**Copper-doped crystals and their computed maximum gap near the Fermi level and substitution energy**

The values of maximum gap near the Fermi level and substitution energy below were calculated, not measured. They cover 12 copper-doped crystals and were obtained with PBE in GPAW.

| crystal | crystal structure | defect | max. gap near the Fermi level (eV) | substitution energy (eV) |
|---|---|---|---|---|
| ZrHfO4 | P-4m2 | Cu-doped, cell of 24 atoms | 3.3 | 11.679 |
| Zn3CdSe4 | P-43m | Cu-doped, cell of 32 atoms | 0.8 | 1.311 |
| ZnCdHgS3 | P3m1 | Cu-doped, +2% biaxial strain in the (0001) plane, cell of 24 atoms | 0.4 | 1.710 |
| Mg4ZnO5 | R-3m | Cu-doped, cell of 40 atoms | 1.8 | 2.154 |
| MgF2 | Imma | Cu-doped, cell of 24 atoms | 3.7 | 6.328 |
| Ag3BrCl2 | Immm | Cu-doped, cell of 30 atoms | 0.9 | 0.159 |
| CaH2 | Pnma | Cu-doped, cell of 24 atoms | 1.2 | 3.136 |
| ZnWO4 | P2/c | Cu-doped, cell of 24 atoms | 1.6 | 2.299 |
| MgZnO2 | R-3m | Cu-doped, −1.6% biaxial strain in the (0001) plane, cell of 28 atoms | 1.1 | 4.970 |
| Zn6TeS5 | P3m1 | Cu-doped, cell of 36 atoms | 0.6 | 1.091 |
| K6BrCl5 | P2/m | Cu-doped, cell of 24 atoms | 2.9 | 3.638 |
| VCdAgO4 | Pnma | Cu-doped, cell of 28 atoms | 1.0 | 0.018 |

The highest substitution energy belongs to Cu-doped ZrHfO4. The lowest belongs to Cu-doped VCdAgO4. On the whole, the substitution energy follows the maximum gap near the Fermi level upward.

The tendency does not hold for Cu-doped VCdAgO4 and Cu-doped ZnCdHgS3. Cu-doped VCdAgO4 has a larger maximum gap near the Fermi level (1.0 eV vs. 0.4 eV). Its substitution energy is nonetheless lower (0.018 eV vs. 1.710 eV). Averaged over the 3 crystals that contain cadmium, the substitution energy is 1.013 eV. The remaining crystals give 3.939 eV. Each defect is neutral. Its energy is given for atoms exchanged with the pure elements.